The table below covers 10 tellurium-doped crystals. For each one it gives the maximum gap near the Fermi level and substitution energy as I computed them with LDA in CP2K.

| crystal | crystal structure | defect | max. gap near the Fermi level (eV) | substitution energy (eV) |
|---|---|---|---|---|
| ZnCdSeS | R3m | Te-doped, cell of 28 atoms | 0.953 | 0.49 |
| GaIn3Se2S2 | P3m1 | Te-doped, cell of 32 atoms | 0.361 | 0.64 |
| SnS2 | Fd-3m | Te-doped, cell of 48 atoms | 0.628 | 0.88 |
| CdZnS2 | P3m1 | Te-doped, cell of 36 atoms | 1.186 | 0.88 |
| GaS | R-3m | Te-doped, cell of 52 atoms | 1.362 | 1.18 |
| SiPCl | Cc | Te-doped, cell of 30 atoms | 0.282 | 1.32 |
| MoSeS | P-6m2 | Te-doped, cell of 24 atoms | 0.619 | 1.34 |
| CdP2 | Pna2_1 | Te-doped, cell of 24 atoms | 0.757 | 1.39 |
| ZnS | P6_3mc | Te-doped, cell of 32 atoms | 1.594 | 1.62 |
| BiSeI | Pnma | Te-doped, cell of 24 atoms | 0.824 | 1.96 |

Of all the entries, Te-doped ZnS comes out with the largest maximum gap near the Fermi level (1.594 eV), while the smallest maximum gap near the Fermi level belongs to Te-doped SiPCl (0.282 eV). The substitution energy tells you little about the maximum gap near the Fermi level in this table. I don't see a consistent pattern. The 3 crystals that contain zinc have a mean maximum gap near the Fermi level of 1.244 eV, the others one of 0.690 eV. I treated the defects as neutral and took the pure elements as the reference for exchanged atoms.